# Band gaps of crystals that contain oxygen

For 8 crystals that contain oxygen I ran LDA calculations in FLEUR to get the band gaps. The values are in the table. The crystal structures had been relaxed with r2SCAN before these calculations. I took the mean atomic mass from the formula, not from the calculations.

| crystal | mean atomic mass (u) | band gap (eV) |
|---|---|---|
| Sc2TaNbO8 (P2) | 40.98 | 3.66 |
| LiNbO2 (P6_3/mmc) | 32.96 | 1.63 |
| Si3GeO8 (C2/m) | 23.74 | 3.95 |
| LaAlO3 (I4/mcm) | 42.78 | 3.47 |
| Sr2ZrHfO6 (Fm-3m) | 54.09 | 3.41 |
| IrO2 (rutile) | 74.74 | 0.00 |
| LuAl2InO6 (P4/mmm) | 43.97 | 0.00 |
| ZrO (rock salt) | 53.61 | 0.00 |

As a rough rule, a larger band gap comes with a lower mean atomic mass in these crystals. One exception is LaAlO3: its band gap is larger than that of LiNbO2 (3.47 eV against 1.63 eV), yet its mean atomic mass is higher (42.78 u against 32.96 u). Band gaps from LDA are usually smaller than measured ones. These calculations don't tell me whether all of these crystals can actually be made. Some exist only on paper.